In the table, calculated values of the densities of states near the Fermi level are given for 8 crystals of space group P-4m2. The calculations were performed with VASP at the PBEsol level. The geometries used were obtained from a preceding relaxation with PBE. Unlike the other quantities, the mean atomic mass follows from the composition alone and was not obtained from the calculations.

```
crystal     mean atomic mass (u)  DOS within 0.2 eV of the Fermi level (states/eV per atom)
TiNbO4                        34                                                      0.668
TiCo3Rh3W                     90                                                      0.812
NiPd2IrGe2                   102                                                      0.388
TiFeNi3Pt3                   108                                                      0.558
CrFeNi3Pt3                   109                                                      1.176
FeNi3PdPt3                   115                                                      1.011
Ba3Ca2Bi3                    140                                                      0.658
Ba3Sr2Bi3                    152                                                      0.620
```

The mean atomic mass and the density of states near the Fermi level appear to be unrelated within this set. Among the crystals listed, the density of states near the Fermi level is highest for CrFeNi3Pt3, at 1.176 states/eV per atom, and lowest for NiPd2IrGe2, at 0.388 states/eV per atom.